**Density of states near the Fermi level, maximum atomic spin moment, surface energy and work function in a set of films with (10-11) faces**

Here are density of states near the Fermi level, maximum atomic spin moment, surface energy and work function for 6 films with (10-11) faces. Every value was calculated with PBE, using VASP 6.6.1.

| crystal | crystal structure | film | DOS within 0.2 eV of the Fermi level (states/eV per atom) | max. spin moment of an atom (μB) | surface energy (J/m²) | work function (eV) |
|---|---|---|---|---|---|---|
| Ni2Cu3(10-11) | R-3m | 6.5 Å | 0.850 | 0.6 | 1.843 | 4.6 |
| Ni4Pd(10-11) | R-3m | 4.5 Å | 1.893 | 0.8 | 1.930 | 4.9 |
| NiPd(10-11) | R-3m | 7.0 Å | 1.718 | 0.9 | 1.532 | 4.9 |
| Al4Co(10-11) | R-3m | 4.9 Å | 0.535 | 0.9 | 1.124 | 4.2 |
| AlCo(10-11) | R-3m | 7.0 Å | 0.712 | 1.4 | 1.255 | 4.4 |
| FeCu4(10-11) | R-3m | 8.8 Å | 0.540 | 2.7 | 1.639 | 4.4 |

There is a tendency for density of states near the Fermi level and work function to rise together: where the density of states near the Fermi level is higher, the work function is usually larger too. For Al4Co(10-11) the density of states near the Fermi level is 0.535 states/eV per atom, the lowest in the set, whereas Ni4Pd(10-11) reaches 1.893 states/eV per atom, the highest.